The following 9 crystals of three elements were calculated with PET-MAD-S 1.6 in UPET 0.3.1, and the table gives their mean nearest-neighbour distance and density. Mean atomic masses follow from the formula of each crystal and are not results of the calculations.

\begin{tabular}{lrrrr}
\hline
crystal & structure & mean nearest-neighbour distance (Å) & mean atomic mass (u) & density (g/cm³) \\
\hline
BaHgBi & P-6m2 & 3.26 & 182.30 & 8.4 \\
AlW2N & P6\_3/mmc & 2.32 & 102.17 & 13.5 \\
CdPbS2 & R3m & 2.64 & 95.93 & 5.4 \\
Na3ScI6 & Fm-3m & 3.14 & 87.53 & 3.5 \\
MoAsP & Cm & 2.48 & 67.28 & 7.0 \\
NbGaC2 & P-3m1 & 2.08 & 46.66 & 6.0 \\
NaLiGe2 & Imm2 & 2.56 & 43.80 & 2.7 \\
Al5InN6 & P31m & 1.91 & 27.81 & 4.1 \\
Si5GeN8 & I-4 & 1.74 & 23.22 & 3.9 \\
\hline
\end{tabular}

The mean atomic mass and the mean nearest-neighbour distance broadly rise together: a higher mean atomic mass usually comes with a larger mean nearest-neighbour distance. AlW2N and Na3ScI6 do not follow this tendency. AlW2N has the higher mean atomic mass (102.17 u against 87.53 u), but its mean nearest-neighbour distance (2.32 Å) is smaller than that of Na3ScI6 (3.14 Å). At the upper end of the mean nearest-neighbour distance range is BaHgBi with 3.26 Å. At the lower end is Si5GeN8 with 1.74 Å.